Density, volume per atom and formation energy of crystals of two elements

Below are density, volume per atom and formation energy for 15 crystals of two elements. They come from calculations with PET-OMat-S, carried out in UPET. The mean atomic mass column comes from the formulas, not from the calculations.

| crystal | structure | mean atomic mass (u) | density (g/cm³) | volume per atom (Å³) | formation energy (eV/atom) |
|---|---|---|---|---|---|
| LiSc3 | Cu3Au type | 35.5 | 2.51 | 23.42 | 0.22 |
| Si2Ge | C2/c | 42.9 | 3.33 | 21.41 | 0.02 |
| ZrB12 | Fm-3m | 17.0 | 3.62 | 7.81 | -0.21 |
| ZrTi2 | P6/mmm | 62.3 | 5.35 | 19.36 | 0.03 |
| MnGa4 | Im-3m | 66.8 | 6.28 | 17.66 | -0.18 |
| Ti2Ga3 | P4/m | 61.0 | 6.38 | 15.86 | -0.46 |
| In2Bi | antifluorite | 146.2 | 6.90 | 35.17 | 0.05 |
| NaBi2 | cubic Laves | 147.0 | 7.04 | 34.66 | -0.15 |
| MnSn | P4/mmm | 86.8 | 7.69 | 18.74 | 0.22 |
| Nb3Co | Pm-3n | 84.4 | 8.50 | 16.50 | -0.03 |
| InPd4 | P-6m2 | 108.1 | 10.77 | 16.67 | -0.07 |
| TlPb3 | Fm-3m | 206.5 | 10.83 | 31.67 | 0.00 |
| Co2W | P-3m1 | 100.6 | 12.94 | 12.90 | 0.28 |
| ScAu2 | I4/mmm | 146.3 | 12.99 | 18.70 | -0.84 |
| LaIr3 | R-3m | 178.9 | 15.80 | 18.80 | -0.54 |

Of all entries, LaIr3 shows the highest density (15.80 g/cm³) and LiSc3 the lowest (2.51 g/cm³). Crystals with a higher density tend to have a higher mean atomic mass as well, though not in every case.

Co2W and NaBi2 go against this tendency. Co2W has the higher density (12.94 g/cm³ against 7.04 g/cm³), yet its mean atomic mass is lower (100.6 u against 147.0 u). Density is mean atomic mass divided by volume per atom. The atoms of NaBi2 are heavier than those of Co2W, but they also occupy 34.66 Å³ each compared with 12.90 Å³. The larger volume per atom is therefore what makes NaBi2 the less dense crystal. Although InPd4 and TlPb3 share nearly the same density (10.77 g/cm³, 10.83 g/cm³), they differ clearly in mean atomic mass (108.1 u, 206.5 u).